# Table of density of states near the Fermi level and Fermi velocity for crystals that contain indium

Using GPAW with WC, I obtained the density of states near the Fermi level and Fermi velocity of 11 crystals that contain indium, listed in the table below. Before these calculations, I relaxed all structures with PBE. Note on the mean atomic mass: it follows from the formula and does not depend on the calculations.

```
crystal                DOS within 0.2 eV of the Fermi level (states/eV per atom)  mean atomic mass (u)  mean Fermi velocity (×10⁵ m/s)
AlInSbAs (R3m)                                                             0.470                  84.6                            7.68
GaInBi2 (P4/mmm)                                                           0.554                 150.6                            9.36
GaInPt (half-Heusler)                                                      0.413                 126.5                           10.10
GaInSbP (R3m)                                                              0.158                  84.3                            3.68
In2TeS (R-3m)                                                              0.514                  97.3                            6.85
InSb (Pmmn)                                                                0.444                 118.3                           10.37
InAgAu2 (P-6m2)                                                            0.254                 154.2                           10.28
InAg (C2/m)                                                                0.327                 111.3                           11.73
AlInBi2 (R-3m)                                                             0.615                 139.9                            8.14
InBi (P4/nmm)                                                              0.295                 161.9                            6.42
Mg2InAu (Pmm2)                                                             0.319                  90.1                           10.15
```

The lowest density of states near the Fermi level in this set is that of GaInSbP (0.158 states/eV per atom), and the highest is that of AlInBi2 (0.615 states/eV per atom). In this table I see no clear relation between the mean atomic mass and the density of states near the Fermi level. The mean density of states near the Fermi level is 0.488 states/eV per atom among the 3 crystals that contain bismuth and 0.362 states/eV per atom among the others.